### Crystals of space group Immm: mean nearest-neighbour distance and formation energy

I calculated the mean nearest-neighbour distance and formation energy of 15 crystals of space group Immm with MACE-MPA-0 in MACE 0.3.16, and the table below lists the results. The mean atomic mass is not a result of the calculations. It follows directly from the formula.

```
crystal     mean nearest-neighbour distance (Å)  formation energy (eV/atom)  mean atomic mass (u)
Ba3SrBi2                                  3.639                     -0.7801                   153
SnPb2Se2S                                 3.018                     -0.5130                   121
In3Cu                                     2.829                      0.0615                   102
Ge2SnTeSe2                                2.870                     -0.2180                    92
SiSn3Se8                                  2.585                     -0.1093                    85
Nb2WCN2                                   2.132                     -0.5286                    68
Zr2HfN3                                   2.268                     -1.7745                    67
KNi2Sb2P2                                 2.489                     -0.2498                    66
K2PbO2                                    2.563                     -1.1444                    63
WMo3Si8                                   2.610                     -0.4718                    58
Y2AlSi2                                   2.693                     -0.7444                    52
NbCr2N3                                   2.052                     -0.5691                    40
Ti2MoN3                                   2.105                     -1.2841                    39
Fe2MoB4                                   1.943                     -0.3923                    36
Ca2CuO3                                   2.072                     -2.3084                    32
```

The mean nearest-neighbour distance ranges from 1.943 Å for Fe2MoB4 to 3.639 Å for Ba3SrBi2. On the whole, the mean nearest-neighbour distance is larger where the mean atomic mass is higher. Nb2WCN2 does not fit this: its mean atomic mass is higher than that of Y2AlSi2 (68 u against 52 u), yet its mean nearest-neighbour distance is smaller (2.132 Å against 2.693 Å).